Reading a table of mean nearest-neighbour distance and density for crystals of space group P4/mmm

We calculated the mean nearest-neighbour distance and density of 13 crystals of space group P4/mmm with r2SCAN, running the calculations in VASP 6.6.1. The table gathers the results. We cannot tell from these calculations whether all of the crystals can be made. Some of them exist only on paper.

| crystal | mean nearest-neighbour distance (Å) | density (g/cm³) |
|---|---|---|
| Ta2Nb2CN3 | 2.211 | 11.54 |
| Al2CuPtRu2 | 2.565 | 10.63 |
| LuPb2SbO6 | 2.174 | 9.38 |
| LuBi2BrO4 | 2.400 | 8.91 |
| BaSrTa2O6 | 2.193 | 8.43 |
| CdPb3Te4 | 3.119 | 7.75 |
| MnGa | 2.675 | 7.62 |
| MgPbSe2 | 2.947 | 6.30 |
| LaNbSn2O6 | 2.243 | 5.82 |
| GaInS2 | 2.715 | 5.10 |
| Mg3ZnO4 | 2.098 | 4.48 |
| LiCuH2 | 1.810 | 3.83 |
| Sc5GaP6 | 2.639 | 3.55 |

For mean nearest-neighbour distance and density, this table shows no clear relation. Of all the crystals listed, Ta2Nb2CN3 has the highest density and Sc5GaP6 the lowest density, with 11.54 g/cm³ and 3.55 g/cm³.